### Computed density, formation energy, volume per atom and band gap for crystals of space group I-42m

The table below lists the density, formation energy, volume per atom and band gap of 10 crystals of space group I-42m, all calculated with AM05 in SIESTA 5.4.2.

```
crystal     density (g/cm³)  formation energy (eV/atom)  volume per atom (Å³)  band gap (eV)
CdCu2SnTe4             5.93                     −0.0844                 30.40           0.00
GaIn3Te4               6.20                     −0.2809                 30.98           0.00
Cu2GeO4                5.32                     −0.7999                 11.76           0.00
InCd2AgSe4             5.63                     −0.4445                 28.12           0.25
AlCd2AuTe4             6.21                     −0.2138                 32.05           0.49
AlCd2CuTe4             5.60                     −0.2485                 30.59           0.91
AlCd2AgTe4             5.61                     −0.2738                 32.18           0.98
Rb2GaInSe4             4.63                     −0.9977                 30.12           1.95
Rb2ScInSe4             4.37                     −1.2729                 30.73           2.00
KLaZr2O6               5.51                     −3.3302                 13.75           3.60
```

Of all the crystals in the table, CdCu2SnTe4 has the highest formation energy at −0.0844 eV/atom, while KLaZr2O6 has the lowest formation energy at −3.3302 eV/atom. If you sort the crystals by density, the formation energy generally climbs along with it, if not at every single step. Not all crystals follow this pattern. The density is higher for GaIn3Te4 (6.20 g/cm³) than for AlCd2CuTe4 (5.60 g/cm³), whereas the formation energy of GaIn3Te4 (−0.2809 eV/atom) is lower than that of AlCd2CuTe4 (−0.2485 eV/atom).